This table covers 18 tungsten vacancies. For each of them it gives the maximum shift of a host atom and outward shift of the neighbours. The values come from PBE calculations run in Quantum ESPRESSO.

\begin{tabular}{lrrrr}
\hline
crystal & crystal structure & defect & max. shift of a host atom (Å) & mean outward shift of neighbours (Å) \\
\hline
TaW2N3 & P-6m2 & W vacancy, cell of 23 atoms & 0.097 & 0.05 \\
Ti3WSi4 & Pmm2 & W vacancy, cell of 31 atoms & 0.173 & -0.06 \\
ZrHfW4 & F-43m & W vacancy, cell of 23 atoms & 0.085 & -0.08 \\
W2SiGe & Pmm2 & W vacancy (next to 2 Ge and 4 Si), cell of 31 atoms & 0.156 & -0.11 \\
W2MoSi6 & C222 & W vacancy, cell of 35 atoms & 0.129 & -0.08 \\
W2MoS6 & – & W vacancy (site 2 of 2), sheet, cell of 26 atoms & 0.053 & 0.03 \\
TiWSi2 & Imm2 & W vacancy, cell of 31 atoms & 0.194 & -0.07 \\
ZrW2 & cubic Laves & W vacancy, cell of 23 atoms & 0.074 & -0.07 \\
WMoN2 & P-6m2 & W vacancy, +1\% biaxial strain in the (0001) plane, cell of 35 atoms & 0.145 & 0.08 \\
Rh3W & P6\_3/mmc & W vacancy, +1\% biaxial strain in the (0001) plane, cell of 23 atoms & 0.048 & 0.01 \\
WS2 & – & W vacancy, sheet, cell of 35 atoms & 0.078 & 0.06 \\
W & bcc & W vacancy, cell of 31 atoms & 0.026 & -0.03 \\
W3MoSi8 & Pmmm & W vacancy (site 1 of 2), cell of 23 atoms & 0.077 & -0.06 \\
Li2TiWO6 & R3 & W vacancy, cell of 39 atoms & 1.670 & -0.26 \\
TiWSi4 & F222 & W vacancy, cell of 35 atoms & 0.201 & -0.05 \\
WMoO6 & P4cc & W vacancy, cell of 31 atoms & 0.207 & 0.08 \\
NbWCN & Pmm2 & W vacancy, cell of 31 atoms & 0.146 & 0.12 \\
PtW & P4/mmm & W vacancy, cell of 31 atoms & 0.044 & -0.01 \\
\hline
\end{tabular}

No clear tendency links the outward shift of the neighbours to the maximum shift of a host atom here.